What you see in the table are the minimum direct gaps of 11 crystals that contain nitrogen, calculated with LDA using SIESTA 5.4.2. The crystal structures were relaxed beforehand with r2SCAN, and these calculations start from those structures. Unlike the other columns, the mean atomic mass is fixed by the formula alone.

| crystal | structure | mean atomic mass (u) | minimum direct gap (eV) |
|---|---|---|---|
| Zr3N4 | Fd-3m | 47 | 0.65 |
| Y2Sc2AlInN6 | P2/m | 41 | 0.80 |
| AlIn2BN4 | Pm | 40 | 1.10 |
| Zr3Sn3N8 | R3 | 53 | 1.18 |
| MgGe2SnN4 | Cm | 43 | 1.45 |
| Ba2NF | P-3m1 | 77 | 1.56 |
| Y2Al3BN6 | Cm | 29 | 2.30 |
| GaAl3N4 | Pmm2 | 26 | 2.63 |
| Ge2N2O | Cmc2_1 | 38 | 2.92 |
| ScAlN2 | Pna2_1 | 25 | 2.94 |
| Si3N4 | Fd-3m | 20 | 3.27 |

Of all the crystals here, Si3N4 has the largest minimum direct gap, at 3.27 eV, and Zr3N4 has the smallest, at 0.65 eV. In general, a higher mean atomic mass comes with a smaller minimum direct gap in this table, with some exceptions. Not every pair fits. For Ba2NF the mean atomic mass is 77 u and for Y2Sc2AlInN6 it is 41 u, so Ba2NF is ahead there. Its minimum direct gap, however, is larger: 1.56 eV for Ba2NF, 0.80 eV for Y2Sc2AlInN6. There is a further exception when you compare MgGe2SnN4 with AlIn2BN4. The mean atomic mass of MgGe2SnN4 is higher (43 u versus 40 u). Its minimum direct gap is nevertheless larger, 1.45 eV against 1.10 eV for AlIn2BN4.